**Calculated Poisson's ratio and longitudinal speed of sound of crystals of space group P4_2/mnm**

This table covers 10 crystals of space group P4_2/mnm. For each it gives Poisson's ratio and longitudinal speed of sound, as calculated with MACE-MPA-0 using MACE 0.3.16.

| crystal | Poisson's ratio | longitudinal speed of sound (km/s) |
|---|---|---|
| TiO2 | 0.278 | 9.019 |
| Al2TeO6 | 0.262 | 8.368 |
| GeO2 | 0.238 | 7.955 |
| NbO2 | 0.357 | 7.602 |
| Ti2Sn3O10 | 0.285 | 7.176 |
| SnO2 | 0.290 | 6.559 |
| CaTa2O6 | 0.299 | 6.292 |
| NbNi4P2 | 0.329 | 6.242 |
| Ta2ZnO6 | 0.301 | 6.005 |
| ZnO | 0.376 | 5.464 |

The longitudinal speed of sound and the Poisson's ratio tend to run opposite. A higher longitudinal speed of sound usually comes with a lower Poisson's ratio. This does not hold for NbO2 and CaTa2O6. NbO2 has the higher longitudinal speed of sound of the two, 7.602 km/s against 6.292 km/s. Its Poisson's ratio of 0.357 is higher than the 0.299 of CaTa2O6. The Poisson's ratio is highest for ZnO (0.376) and lowest for GeO2 (0.238).